The table lists 7 fluorine-doped crystals that contain carbon. For each one it gives the distance to the site's neighbours, change in volume per atom and substitution energy. All values were calculated with PBE in VASP 6.6.1.

```
crystal     crystal structure                     defect  mean distance to neighbours (Å)  change in volume (%)  substitution energy (eV)
Si7C                    P-43m  F-doped, cell of 32 atoms                           2.8067                 5.090                      −2.4
W2C                     P-31m  F-doped, cell of 27 atoms                           2.2835                 2.089                       3.1
Ti3CN2                  P-3m1  F-doped, cell of 24 atoms                           2.3090                 1.837                      −0.5
HfTi3CN3               P4/mmm  F-doped, cell of 32 atoms                           2.4119                 1.695                      −1.5
Zr6CN3                     R3  F-doped, cell of 30 atoms                           2.4060                 0.894                      −0.4
TaNb2CN2                 P3m1  F-doped, cell of 24 atoms                           2.3273                 0.728                      −1.3
Mg2Se3C2O3                 C2  F-doped, cell of 30 atoms                           1.5044                 0.686                       1.7
```

As a rule, the substitution energy goes down as the distance to the site's neighbours goes up. It is a tendency, not a law. Not every crystal fits. F-doped W2C has a larger distance to the site's neighbours than F-doped Mg2Se3C2O3, 2.2835 Å against 1.5044 Å. Yet its substitution energy is higher, 3.1 eV against 1.7 eV.

F-doped W2C and F-doped Ti3CN2 nearly match in distance to the site's neighbours (2.2835 Å and 2.3090 Å). Their substitution energy values, 3.1 eV and −0.5 eV, are far apart. At the top for substitution energy stands F-doped W2C, with 3.1 eV. At the bottom stands F-doped Si7C, with −2.4 eV.